## Point defects in crystals that contain rhenium and their defect formation energy, outward shift of the neighbours and maximum shift of a host atom

The table below lists defect formation energy, outward shift of the neighbours and maximum shift of a host atom for 13 point defects in crystals that contain rhenium, all calculated with PET-OMat-S in UPET.

```
crystal     crystal structure                                                       defect  defect formation energy (eV)  mean outward shift of neighbours (Å)  max. shift of a host atom (Å)
Re3SnTe4S4                R3m  Sn-on-Te antisite (next to 2 Re and 1 Sn), cell of 24 atoms                          0.76                                 -0.01                          0.205
Nb3ReSe8                    –            Se vacancy (site 3 of 4), sheet, cell of 35 atoms                          2.61                                  0.03                          0.088
ReSeS                   F-43m                                 Re vacancy, cell of 23 atoms                          3.12                                 -0.01                          0.172
RuReB4                  P-6m2                    B vacancy (site 1 of 2), cell of 23 atoms                          1.94                                 -0.03                          0.052
ZrRe2                P6_3/mmc                   Re vacancy (site 1 of 2), cell of 35 atoms                          2.93                                 -0.05                          0.069
NbRe3Te4S4                R3m                  Te vacancy (next to 3 Re), cell of 23 atoms                          2.82                                  0.01                          0.062
TiTaRe2               Heusler                          Ti-on-Ta antisite, cell of 32 atoms                          0.23                                 -0.01                          0.014
TiReSi                  P-62m                                 Ti vacancy, cell of 26 atoms                          3.93                                 -0.05                          0.180
Mn5Pt2Re               P4/mmm                 Pt vacancy (next to 12 Mn), cell of 31 atoms                          3.27                                 -0.04                          0.054
ReMoS4                      –   S vacancy (next to 2 Mo and 1 Re), sheet, cell of 35 atoms                          1.46                                  0.08                          0.172
LuAlNiRe                F-43m                          Lu-on-Re antisite, cell of 32 atoms                         -0.63                                  0.19                          0.217
ReTeS                   F-43m                           S-on-Re antisite, cell of 24 atoms                          3.12                                 -0.18                          0.214
ZrReSi                  P-62m                                 Re vacancy, cell of 26 atoms                          1.95                                 -0.02                          0.134
```

A higher defect formation energy goes, on the whole, with a smaller outward shift of the neighbours. The Se vacancy in Nb3ReSe8 runs against this tendency: its defect formation energy of 2.61 eV is higher than that of the Sn-on-Te antisite in Re3SnTe4S4 (0.76 eV), yet its outward shift of the neighbours, 0.03 Å, is larger than the -0.01 Å of the Sn-on-Te antisite in Re3SnTe4S4. The Ti vacancy in TiReSi shows the highest defect formation energy in the table (3.93 eV), while the Lu-on-Re antisite in LuAlNiRe shows the lowest (-0.63 eV).

Defect energies are given for neutral defects, with atoms exchanged with the pure elements.